Results for aluminium-doped crystals: gap between filled and empty levels and distance to the site's neighbours

We calculated the gap between filled and empty levels and distance to the site's neighbours of 8 aluminium-doped crystals with r2SCAN+rVV10, using the unnamed plane-wave code, and collected the results in this table.

```
crystal,crystal structure,defect,gap between filled and empty levels (eV),mean distance to neighbours (Å)
Ca2Ga2O5,Ima2,"Al-doped, cell of 36 atoms",3.22,1.9313
AgGaS2,I-42d,"Al-doped, cell of 64 atoms",1.62,2.2555
Ga2Te5,I4/m,"Al-doped, cell of 56 atoms",1.18,2.6441
GaSb,zinc blende,"Al-doped, cell of 54 atoms",0.55,2.6562
Ti3PbO8,Cmmm,"Al-doped, cell of 48 atoms",0.00,1.9404
Si3Ge3Sn2,Cm,"Al-doped, cell of 32 atoms",0.00,2.4788
ZnCu2GeTe4,I-4,"Al-doped, cell of 40 atoms",0.00,2.6376
BaCuSi2P3,P2_1/m,"Al-doped, cell of 28 atoms",0.00,2.3856
```

Sorting by gap between filled and empty levels doesn't bring the distance to the site's neighbours into any clear order here. On average, the gap between filled and empty levels is 1.64 eV for the 4 crystals that contain gallium and 0.00 eV for the rest.